Values of band gaps for 18 crystals that contain cadmium follow. They were calculated with HSE03 in the unnamed code. Structures were relaxed beforehand with r2SCAN. The formula alone gives the mean atomic mass. It is not a calculated result.

| crystal | structure | mean atomic mass (u) | band gap (eV) |
|---|---|---|---|
| ZnCdC2N4 | R-3m | 32.2 | 3.3 |
| ZnCdC2N4 | P-3m1 | 32.2 | 3.3 |
| Mg4Zn2CdO7 | C2/m | 32.3 | 3.0 |
| Mg2ZnCdO4 | Pmm2 | 36.3 | 2.6 |
| Mg2ZnCdO4 | P4/mmm | 36.3 | 1.6 |
| CdCN2 | R-3m | 38.1 | 3.4 |
| Mg4Cd3O7 | C2/m | 39.0 | 2.2 |
| Al2Cd3SnO8 | Cm | 45.6 | 2.2 |
| Mg2ZnCdSe4 | P4/mmm | 67.8 | 0.0 |
| Zn2Cd2HgS5 | R3m | 71.6 | 1.5 |
| Zn2CdCu | P4/mmm | 76.7 | 0.0 |
| Cd2Sn2AsP3 | C2 | 78.8 | 0.8 |
| Cd2Sn2AsP3 | Cm | 78.8 | 0.2 |
| Cd2Sn2AsP3 | Fmm2 | 78.8 | 0.3 |
| Cd2Sn2AsP3 | Pc | 78.8 | 0.3 |
| MgCd2Se3 | Cmc2_1 | 81.0 | 2.0 |
| SrCd2AsP | P4mm | 83.7 | 1.3 |
| Cd2Pb2Te3Se | Pmmm | 137.6 | 0.0 |

On the whole, the mean atomic mass is lower where the band gap is larger. Compared with Mg2ZnCdSe4, MgCd2Se3 has the larger band gap (2.0 eV against 0.0 eV), yet its mean atomic mass of 81.0 u is higher than the 67.8 u of Mg2ZnCdSe4. The tendency fails for SrCd2AsP and Zn2CdCu too: although the band gap of SrCd2AsP (1.3 eV) is larger than that of Zn2CdCu (0.0 eV), its mean atomic mass (83.7 u) is higher than that of Zn2CdCu (76.7 u). The mean band gap is 3.3 eV among the 3 crystals that contain carbon and 1.2 eV among the others.